## Maximum gap near the Fermi level, distance to the site's neighbours and change in volume per atom of point defects in crystals that contain oxygen

This file covers 13 point defects in crystals that contain oxygen. Their maximum gap near the Fermi level, distance to the site's neighbours and change in volume per atom are results of calculations with LDA in VASP 6.6.1, not measured values.

| crystal | crystal structure | defect | max. gap near the Fermi level (eV) | mean distance to neighbours (Å) | change in volume (%) |
|---|---|---|---|---|---|
| Ba2ScNbO6 | Fm-3m | K-doped, cell of 30 atoms | 2.73 | 2.904 | -0.358 |
| Ba2ZrSnO6 | P4/mmm | 12.5% In | 1.76 | 2.897 | -0.185 |
| AlInCu2O4 | P2/m | 12.5% As | 0.26 | 2.460 | 5.495 |
| CuBiSeO | P4/nmm | H-doped, cell of 32 atoms | 0.31 | 2.365 | 0.337 |
| Mg2ZnO3 | P2/m | 12.5% In | 2.47 | 2.175 | 2.819 |
| SiGeO4 | I4_1md | Bi-doped, cell of 36 atoms | 1.01 | 2.095 | 5.304 |
| ZrHfTi2O8 | Pm | 12.5% N | 1.98 | 2.042 | 1.730 |
| BaTiO3 | cubic perovskite | Sn-doped, cell of 40 atoms | 1.87 | 2.041 | 1.457 |
| TiSiN2O | P2_1 | 25% Sc | 2.53 | 2.025 | 2.419 |
| ZnSiO3 | R-3 | 25% Sn | 3.23 | 2.018 | 6.616 |
| LiAsO3 | R-3 | 25% Zn | 2.63 | 2.010 | 4.672 |
| MgSiO3 | C2/m | F-doped, cell of 30 atoms | 3.65 | 1.877 | 1.798 |
| Al2O3 | C2/m | Ga-doped, cell of 30 atoms | 4.45 | 1.822 | 0.790 |

In general, a larger maximum gap near the Fermi level is accompanied by a smaller distance to the site's neighbours, with some exceptions. The tendency does not hold for K-doped Ba2ScNbO6 and Bi-doped SiGeO4. Although the maximum gap near the Fermi level of K-doped Ba2ScNbO6 is larger (2.73 eV compared with 1.01 eV), its distance to the site's neighbours, 2.904 Å, is larger than that of Bi-doped SiGeO4, 2.095 Å.